Table of work function and density of states near the Fermi level for films that contain zirconium

Below are 12 films that contain zirconium with their work function and density of states near the Fermi level. The values come from PBEsol calculations run in CP2K. The structures were relaxed with a different method, r2SCAN, before these calculations.

| crystal | crystal structure | film | work function (eV) | DOS within 0.2 eV of the Fermi level (states/eV per atom) |
|---|---|---|---|---|
| ZrHfSe4(11-20) | R-3m | 9.9 Å | 4.94 | 0.162 |
| Zr2HfN3(010) | Immm | 6.8 Å | 2.36 | 0.320 |
| ZrTa2C3(001) | I4/mmm | 20.3 Å | 4.02 | 0.341 |
| ZrNb2CN2(010) | Immm | 4.5 Å | 3.05 | 0.443 |
| Zr5Te4(110) | I4/m | 7.6 Å | 3.80 | 0.487 |
| ZrTi2CN2(110) | I4/mmm | 4.4 Å | 2.91 | 0.487 |
| ZrHf2TiN4(010) | C2/m | 7.9 Å | 3.37 | 0.519 |
| Zr3O2(10-11) | R-3c | 6.9 Å | 3.00 | 0.693 |
| ZrHf2CN(11-20) | R3m | 9.7 Å | 3.34 | 0.699 |
| Zr2Cu(110) | I4/mmm | 11.3 Å | 3.95 | 1.048 |
| Zr2Ir(101) | I4/mcm | 6.4 Å | 3.96 | 1.166 |
| Zr2Sb(100) | I4/mmm | 6.1 Å | 3.66 | 1.332 |

The work function ranges from 2.36 eV for Zr2HfN3(010) to 4.94 eV for ZrHfSe4(11-20). Between the density of states near the Fermi level and the work function, this table shows no clear connection. Crystals that contain nitrogen, 5 in all, average 3.01 eV in work function, against 3.90 eV for the rest.